### Band gaps across crystals that contain selenium

Calculated band gaps for 11 crystals that contain selenium. Method: PBEsol. Code: FLEUR. Mean atomic mass is not a calculated result. It follows from the formula.

```
crystal            mean atomic mass (u)  band gap (eV)
Zn3CdSeS3 (P3m1)                  60.46           1.40
GaAgSe2 (I-42d)                   83.88           0.19
Cd3SeS2 (Imm2)                    80.05           0.77
Hg4Se3S (P3m1)                   133.92           0.00
Zn2SeS (P-4m2)                    60.45           1.56
RhSb2Se8 (P-1)                    88.93           0.00
NaGa2AgSe4 (I-4)                  73.27           0.89
CoSe2 (Pa-3)                      72.29           0.00
Pb3Te2Se (I4/mmm)                159.30           0.32
ZnIn2Se2S2 (Cmm2)                 73.87           0.97
Cd2HgSe2S (P3m1)                 102.57           0.00
```

NaGa2AgSe4 and CoSe2 barely differ in mean atomic mass (73.27 u, 72.29 u). In band gap they are well apart (0.89 eV, 0.00 eV). Most crystals here follow one pattern. The higher the mean atomic mass, the smaller the band gap. A few break it. Pb3Te2Se is an exception with respect to CoSe2. Its mean atomic mass is higher (159.30 u against 72.29 u), but its band gap is larger (0.32 eV against 0.00 eV). Of these crystals, 3 contain zinc. Their band gaps average 1.31 eV, against 0.27 eV for the others.